This table holds calculated volume per atom and maximum zone-centre phonon frequency without LO shift for 12 crystals that contain platinum. The method was PET-OMat-S, and the program was UPET.

\begin{tabular}{lrrr}
\hline
crystal & structure & volume per atom (Å³) & max. phonon at Γ, no LO shift (cm⁻¹) \\
\hline
Fe2CoNi3Pt2 & Pmm2 & 12.38 & 254.9 \\
Pd5Pt & Pmmm & 15.33 & 205.3 \\
Ni3PtSn4 & R3m & 17.86 & 202.5 \\
SrFePt & Imma & 19.52 & 185.1 \\
CoPt3Si2Ge2 & P4mm & 14.80 & 329.3 \\
Co5PtSi3 & Amm2 & 12.02 & 466.1 \\
Pt2Re2SnSb & R3m & 20.09 & 206.3 \\
Ti3Ga2Pt3B & Amm2 & 14.67 & 458.9 \\
Al4AuPt & Cccm & 17.10 & 341.5 \\
FeNi2Pt & Pmma & 12.42 & 243.8 \\
Fe2Pd5Pt & P4/mmm & 14.72 & 207.6 \\
MnNi2Pt & Pmmm & 12.70 & 241.4 \\
\hline
\end{tabular}

The maximum zone-centre phonon frequency without LO shift is highest for Co5PtSi3 and lowest for SrFePt. The two values are 466.1 cm⁻¹ and 185.1 cm⁻¹. In most cases, where the volume per atom is larger, the maximum zone-centre phonon frequency without LO shift is lower. Not all pairs follow the trend. Al4AuPt has a larger volume per atom than MnNi2Pt (17.10 Å³ vs. 12.70 Å³). Its maximum zone-centre phonon frequency without LO shift is higher, though: 341.5 cm⁻¹ vs. 241.4 cm⁻¹. The 3 crystals that contain cobalt have a mean maximum zone-centre phonon frequency without LO shift of 350.1 cm⁻¹. The rest average 254.7 cm⁻¹.